Crystals that contain manganese: formation energy and density

For 8 crystals that contain manganese, the formation energy and density were calculated with PBEsol in VASP and collected in the table below. Mean atomic masses were taken from the formulas, not from the calculations.

```
crystal	mean atomic mass (u)	formation energy (eV/atom)	density (g/cm³)
MnZn2O3 (Imm2)	38.9	-1.4199	5.35
Mn2TeO (P-4m2)	63.4	-0.7143	6.20
MnFeCoPt (Pmm2)	91.2	-0.1027	12.64
MnFeCo3Ni3 (P-4m2)	58.0	-0.0149	9.09
MnFe3NiPt (Pm)	79.4	0.0330	11.32
Mn3W (Fm-3m)	87.2	0.0592	12.01
CsMnH3 (cubic perovskite)	38.2	0.1223	4.56
MnCdBi2 (P4/nmm)	146.3	0.2622	10.23
```

In most pairs of crystals, the one with the higher mean atomic mass also had the higher density. An example that did not follow was MnCdBi2 against Mn3W. The mean atomic mass was 146.3 u for MnCdBi2 and 87.2 u for Mn3W, yet the density of MnCdBi2 (10.23 g/cm³) was lower than that of Mn3W (12.01 g/cm³). MnCdBi2 is the less dense of the two although its atoms are heavier. The reason is that they take up more room, with a volume per atom of 23.7 Å³ against 12.1 Å³ for Mn3W.